### Computed defect formation energy, outward shift of the neighbours and maximum shift of a host atom across point defects in crystals that contain gallium

For 16 point defects in crystals that contain gallium, the defect formation energy, outward shift of the neighbours and maximum shift of a host atom were calculated in the unnamed code at the PBE level and are listed below.

| crystal | crystal structure | defect | defect formation energy (eV) | mean outward shift of neighbours (Å) | max. shift of a host atom (Å) |
|---|---|---|---|---|---|
| GaB6As | C2 | B vacancy (site 12 of 12), cell of 31 atoms | 2.64 | −0.10 | 0.665 |
| Ba3Sr3GaBiO2 | P-4m2 | Ba vacancy (14-fold site), cell of 29 atoms | 0.44 | 0.07 | 0.611 |
| Ga3InSb4 | Amm2 | Sb vacancy (next to 4 Ga), cell of 31 atoms | 2.77 | −0.03 | 0.574 |
| Ga4In2Sb5P | Pm | Sb-on-In antisite (next to 1 P and 3 Sb), cell of 24 atoms | 1.25 | 0.10 | 0.379 |
| GaAuGeSe4 | I-4 | Ge-on-Se antisite, cell of 35 atoms | 1.51 | 0.03 | 0.325 |
| CaGa4O7 | C2/c | O vacancy (site 3 of 4), cell of 23 atoms | 4.13 | −0.21 | 0.277 |
| GaSb3Te2Se4 | – | Te-on-Sb antisite (next to 6 Se), sheet, cell of 20 atoms | 1.16 | −0.02 | 0.226 |
| Ga3InCd2O8 | R-3m | Cd-on-Ga antisite, cell of 28 atoms | 3.68 | 0.17 | 0.214 |
| GaPt | P2_13 | Pt-on-Ga antisite, cell of 32 atoms | 2.86 | 0.13 | 0.176 |
| Ga3InO6 | Cm | In-on-Ga antisite (site 2 of 3), cell of 30 atoms | 1.38 | 0.16 | 0.175 |
| GaBO3 | R-3c | Ga vacancy, cell of 39 atoms | 9.54 | 0.14 | 0.157 |
| GaIn2B3P3N3 | P31m | Ga-on-In antisite, cell of 36 atoms | −0.94 | −0.13 | 0.130 |
| Ga5InAsP5 | P3m1 | As-on-In antisite, cell of 48 atoms | 1.51 | 0.01 | 0.126 |
| GaAlP2 | Pmn2_1 | Al vacancy, cell of 31 atoms | 4.96 | −0.06 | 0.060 |
| Ga2In2SbAs3 | R3m | As-on-In antisite (next to 3 As and 1 Sb), cell of 32 atoms | 1.38 | −0.02 | 0.035 |
| AlGaCu2Se4 | I-4 | Ga-on-Al antisite, cell of 40 atoms | 0.59 | 0.03 | 0.033 |

The highest defect formation energy in the table belongs to the Ga vacancy in GaBO3 (9.54 eV), the lowest to the Ga-on-In antisite in GaIn2B3P3N3 (−0.94 eV). Across these crystals, defect formation energy shows no clear dependence on outward shift of the neighbours. Defect energies here are for neutral defects, with atoms exchanged with the pure elements.